## Computed elastic constant C33, minimum optical phonon frequency and volume per atom for crystals of space group P-6m2

For 11 crystals of space group P-6m2 I calculated elastic constant C33, minimum optical phonon frequency and volume per atom with PET-MAD-S 1.6. The runs were done in UPET 0.3.1, and the results are in the table. Note on the mass column: it is determined by the formula and involves no calculation.

| crystal | mean atomic mass (u) | C33 (GPa) | min. optical phonon at Γ (cm⁻¹) | volume per atom (Å³) |
|---|---|---|---|---|
| TaNb2CN2 | 68 | 714 | 127.50 | 11.097 |
| Ta2VN3 | 76 | 770 | 123.24 | 10.124 |
| CuPd2Sb | 100 | 202 | 119.49 | 18.061 |
| Zr4CdGeC2 | 72 | 217 | 60.95 | 17.463 |
| ScZn2S3F | 42 | 191 | 59.32 | 15.620 |
| Y2TlAs3 | 101 | 128 | 49.01 | 25.541 |
| ScZn2Te3F | 83 | 117 | 42.14 | 21.397 |
| Mg2IBr3 | 69 | 102 | 29.06 | 32.981 |
| K6SeC | 41 | 25 | 14.58 | 34.149 |
| Al2CuSiN4 | 25 | 275 | -102.47 | 9.895 |
| La2BrNF2 | 68 | 99 | -189.69 | 21.033 |

The minimum optical phonon frequency of TaNb2CN2 is the highest in the set (127.50 cm⁻¹), and that of La2BrNF2 is the lowest (-189.69 cm⁻¹). Crystals with a higher minimum optical phonon frequency tend to have a higher elastic constant C33 as well, though not without exceptions. Y2TlAs3 and Al2CuSiN4 do not fit the tendency. The minimum optical phonon frequency of Y2TlAs3 is higher (49.01 cm⁻¹ against -102.47 cm⁻¹), while its elastic constant C33 is lower (128 GPa against 275 GPa).

Negative entries in the phonon table are imaginary frequencies, printed with a minus sign by convention. They mean the structure is not stable in this form.